### Results on formation energy and elastic constant C12 for crystals of space group P4/mmm that contain nitrogen

The table below lists formation energy and elastic constant C12 for 12 crystals of space group P4/mmm that contain nitrogen, all calculated at the PET-OMAD-S level with UPET.

```
crystal   formation energy (eV/atom)  C12 (GPa)
YSc2AlN4                     -1.7131      62.16
ZrTiCN                       -1.4435     179.25
ZrMoN2                       -1.1039     283.34
CaMg2AsN                     -0.9144      65.30
TaNbCN                       -0.8984     292.00
CaMg2PN                      -0.8839      62.00
YScIn2N4                     -0.8481      72.64
LuInN2                       -0.7099      16.91
Sr6TeCN2                     -0.4239       6.28
ScBN2                        -0.1072      20.47
Li2PbAsN                     -0.0555      57.63
Li2PbPN                      -0.0225      51.87
```

Ranked by elastic constant C12, TaNbCN stands at the top with 292.00 GPa and Sr6TeCN2 at the bottom with 6.28 GPa. Where the elastic constant C12 is higher, the formation energy is usually lower. For TaNbCN and YSc2AlN4, things go the other way: TaNbCN leads in elastic constant C12 with 292.00 GPa against 62.16 GPa, but its formation energy is higher, at -0.8984 eV/atom compared with -1.7131 eV/atom. With almost equal elastic constants C12, 62.16 GPa for YSc2AlN4 and 62.00 GPa for CaMg2PN, the two still differ in formation energy: -1.7131 eV/atom against -0.8839 eV/atom.